**Calculated density and volume per atom of crystals that contain tungsten**

Calculations with PBE, performed in the unnamed code, provide the density and volume per atom of 18 crystals that contain tungsten, which are shown in the table. While the other quantities were calculated, the mean atomic mass is obtained simply from the formula.

| crystal | mean atomic mass (u) | density (g/cm³) | volume per atom (Å³) |
|---|---|---|---|
| WBi (NiAs type) | 196.41 | 13.7 | 23.9 |
| W2Pb (P6/mmm) | 191.63 | 16.4 | 19.4 |
| Ta2W3 (I4/mmm) | 182.68 | 18.0 | 16.8 |
| Ba2W3 (Pm-3m) | 165.24 | 10.2 | 26.8 |
| W3Mo (P4/mmm) | 161.87 | 16.7 | 16.1 |
| RuW2 (P4/nmm) | 156.25 | 16.6 | 15.7 |
| TiW3 (P-6m2) | 149.85 | 15.0 | 16.6 |
| W2I3 (P-3m1) | 149.68 | 9.4 | 26.4 |
| Na2W5 (P4/mmm) | 137.88 | 11.9 | 19.3 |
| Ti2W3 (R-3m) | 129.45 | 13.3 | 16.1 |
| Cu3W2 (P6/mmm) | 111.66 | 11.4 | 16.2 |
| WS2 (P4/nmm) | 82.65 | 8.4 | 16.3 |
| HfTiTaWN4 (P1) | 80.90 | 12.6 | 10.6 |
| SrWN2 (R-3m) | 74.87 | 8.1 | 15.3 |
| PdWSi5 (Cmmm) | 61.53 | 6.8 | 15.0 |
| TiTaAlWC4 (P-1) | 60.96 | 9.8 | 10.4 |
| WB3 (Cu3Au type) | 54.07 | 10.3 | 8.7 |
| Al3WB2 (P6/mmm) | 47.73 | 5.3 | 14.9 |

Of all the entries, WB3 shows the smallest volume per atom and Ba2W3 the largest, with values of 8.7 Å³ and 26.8 Å³ respectively. Crystals with a higher mean atomic mass tend to have a larger volume per atom as well, although the relation is not strict. A case that does not fit is that of Ta2W3 and W2I3. The mean atomic mass is 182.68 u for Ta2W3 and 149.68 u for W2I3, and the volume per atom is 16.8 Å³ and 26.4 Å³, so the crystal with the higher mean atomic mass here has the smaller volume per atom. Of the crystals listed, 3 contain tantalum. Their mean volume per atom is 12.6 Å³, while the mean for all others is 17.8 Å³.